Calculated ionisation energy, minimum direct gap and surface energy relative to the bulk and H2 of films that contain silicon

Below are 7 films that contain silicon with their ionisation energy, minimum direct gap and surface energy relative to the bulk and H2, calculated with r2SCAN using the unnamed plane-wave code.

| crystal | crystal structure | film | ionisation energy (eV) | minimum direct gap (eV) | surface energy against bulk and H2 (J/m²) |
|---|---|---|---|---|---|
| Si3Sn(11-20) | P3m1 | 8.0 Å, H-capped | 4.892 | 2.15 | 0.108 |
| Si2Sn(100) | Imma | 4.0 Å, H-capped | 4.985 | 1.60 | 0.183 |
| Si3Ge(11-20) | P3m1 | 15.6 Å, H-capped | 4.536 | 1.42 | 0.194 |
| Si2Ge3Sn(11-20) | P3m1 | 4.1 Å, H-capped | 5.121 | 2.30 | 0.218 |
| SiGe(11-20) | wurtzite | 5.9 Å, H-capped | 5.228 | 2.86 | 0.237 |
| SiGe2Sn(100) | Pmn2_1 | 10.3 Å, H-capped | 4.613 | 1.20 | 0.275 |
| SiGe3Sn2(11-20) | P3m1 | 4.2 Å, H-capped | 5.083 | 2.21 | 0.289 |

The minimum direct gap is largest for SiGe(11-20) (2.86 eV) and smallest for SiGe2Sn(100) (1.20 eV). As a rule, a higher ionisation energy comes with a larger minimum direct gap here, with some exceptions. The tendency does not hold for Si2Sn(100) and Si3Sn(11-20). With 4.985 eV, Si2Sn(100) has a higher ionisation energy than Si3Sn(11-20) (4.892 eV), while its minimum direct gap, 1.60 eV, is smaller than that of Si3Sn(11-20) (2.15 eV).